## Calculated formation energies for crystals that contain titanium

This table holds calculated formation energies for 11 crystals that contain titanium. The calculations used PBEsol and were run in GPAW 26.7.0. Unlike the other columns, the mean atomic mass follows from the formula alone and needs no calculation.

```
crystal,structure,mean atomic mass (u),formation energy (eV/atom)
TiTaNb2N4,P4/mmm,58.8,-1.344
TiPbSO2,P4mm,63.8,-1.887
TiCoGe2,Pmn2_1,63.0,-0.357
Ti3Al,I4/mmm,42.6,-0.257
TiB,Cmcm,29.3,-0.877
TiAlAgIr,F-43m,93.7,-0.498
Ti2W5,C2/m,145.0,-0.049
Hf2TiTaN4,Cmmm,80.2,-1.672
HfTiC2,P6_3mc,62.6,-0.381
TiNbCo4,F-43m,62.8,-0.274
HfTi2Pb3O9,Cm,69.3,-2.422
```

The formation energy does not follow the mean atomic mass in any clear way here. The formation energy is highest for Ti2W5 (-0.049 eV/atom) and lowest for HfTi2Pb3O9 (-2.422 eV/atom). I split the table into the 3 crystals that contain hafnium and the others. The mean formation energy is -1.492 eV/atom in the first group and -0.693 eV/atom in the second.